**Films with (10-10) faces: minimum direct gap, ionisation energy and electron affinity**

Set: 11 films with (10-10) faces. Quantities: minimum direct gap, ionisation energy and electron affinity. Source: r2SCAN+rVV10 calculations in VASP. The input structures had been relaxed with PBE first.

```
crystal             crystal structure                    film  minimum direct gap (eV)  ionisation energy (eV)  electron affinity (eV)
GaN(10-10)                   wurtzite                   8.4 Å                     1.80                    5.91                     4.1
CdTe(10-10)                  wurtzite                   4.0 Å                     2.07                    5.61                     3.5
Sc4Al3Ga2N9(10-10)                  –  8 Å, Ga at the surface                     0.32                    5.46                     5.2
InP(10-10)                   wurtzite                  14.6 Å                     1.17                    5.40                     4.2
SiC(10-10)                   wurtzite        10.7 Å, H-capped                     3.42                    5.16                     2.0
SiGe3(10-10)                   P6_3mc         3.5 Å, H-capped                     1.91                    5.09                     3.2
MgS(10-10)                     P6_3mc                   3.5 Å                     1.50                    4.90                     3.4
AlN(10-10)                   P6_3/mmc                  14.3 Å                     2.14                    4.81                     2.7
Sc2AlN3(10-10)                      –  8 Å, Sc at the surface                     1.07                    4.05                     3.0
Lu2Sc4Al3N9(10-10)                  –  8 Å, Lu at the surface                     0.72                    3.56                     2.9
Y2Sc4Al3N9(10-10)                   –   8 Å, Y at the surface                     0.69                    3.16                     2.5
```

- In most cases, where the electron affinity is larger, the ionisation energy is higher.
- Sc2AlN3(10-10) goes against this. Its electron affinity is larger than that of SiC(10-10) (3.0 eV against 2.0 eV). Yet its ionisation energy is lower (4.05 eV against 5.16 eV).
- Split the table by whether the crystals contain scandium. The 4 that do have a mean ionisation energy of 4.06 eV. The others have 5.27 eV.
- The ionisation energy is highest for GaN(10-10) and lowest for Y2Sc4Al3N9(10-10). The two values are 5.91 eV and 3.16 eV.